Computed density of states near the Fermi level, mean nearest-neighbour distance and formation energy of crystals of space group P4/mmm

Calculations with rSCAN in VASP gave density of states near the Fermi level, mean nearest-neighbour distance and formation energy for 10 crystals of space group P4/mmm. The table collects the results.

```
crystal    DOS within 0.2 eV of the Fermi level (states/eV per atom)  mean nearest-neighbour distance (Å)  formation energy (eV/atom)
SrAl2SnO6                                                        0.2                               1.9811                     −2.5707
Al2SnPbO6                                                        0.2                               1.9855                     −2.1362
Sr2HfNbO6                                                        0.3                               2.2086                     −3.3632
TaWC2                                                            0.4                               2.1994                     −0.2537
NbRhIr2                                                          0.4                               2.7489                     −0.6550
NbNi2Rh                                                          0.5                               2.6098                     −0.3773
TaNbMo2                                                          0.6                               2.7840                     −0.1682
LiLaAg2                                                          0.6                               3.1249                     −0.1030
NbCo2Rh                                                          0.7                               2.6089                     −0.1837
CoNiRu2                                                          0.9                               2.5126                      0.2531
```

Crystals with a higher density of states near the Fermi level mostly have a higher formation energy as well. The rule has exceptions. The tendency fails for Sr2HfNbO6 and Al2SnPbO6. The density of states near the Fermi level is 0.3 states/eV per atom for Sr2HfNbO6 and 0.2 states/eV per atom for Al2SnPbO6. The formation energy is −3.3632 eV/atom for Sr2HfNbO6 and −2.1362 eV/atom for Al2SnPbO6, so that of Sr2HfNbO6 is lower. Averaged over the 3 crystals that contain oxygen, the density of states near the Fermi level is 0.2 states/eV per atom. Averaged over the others, it is 0.6 states/eV per atom.

A calculated crystal need not be one that can be made. Several of these exist only on paper.